### Crystals that contain fluorine and their calculated density, effective hole mass, band gap and effective electron mass

The table below lists the density, effective hole mass, band gap and effective electron mass of 9 crystals that contain fluorine, all calculated with PBEsol in VASP.

```
crystal     structure  density (g/cm³)  hole mass (mₑ)  band gap (eV)  electron mass (mₑ)
TlF         rock salt             8.83           0.436           1.82               0.260
InF         rock salt             5.57           0.175           0.66               0.138
Ba3Y2O5F2      I4/mmm             5.53           1.087           3.76               0.442
Cs4AsF           R-3m             4.44           1.349           0.36               0.192
K2HgF4         I4/mmm             4.31           0.845           1.83               0.679
Rb2KBiF6        Fm-3m             4.15           1.877           4.69               2.573
Cs2SiCl2F4     I4/mmm             3.63           2.029           5.43               0.501
Rb4IF3          Pm-3m             3.36           1.024           4.27               0.467
LiHF2            R-3m             2.27           4.013           8.12               0.736
```

Of all the crystals in the table, TlF has the highest density, 8.83 g/cm³, and LiHF2 the lowest, 2.27 g/cm³. In most of the table, the density falls as the band gap rises, so that a larger band gap tends to come with a lower density.

TlF and Cs4AsF go against the tendency. Although the band gap of TlF is larger (1.82 eV versus 0.36 eV), its density is higher than that of Cs4AsF (8.83 g/cm³ versus 4.44 g/cm³). A similar band gap does not guarantee a similar density. TlF has 1.82 eV and K2HgF4 has 1.83 eV, but their densities are 8.83 g/cm³ and 4.31 g/cm³.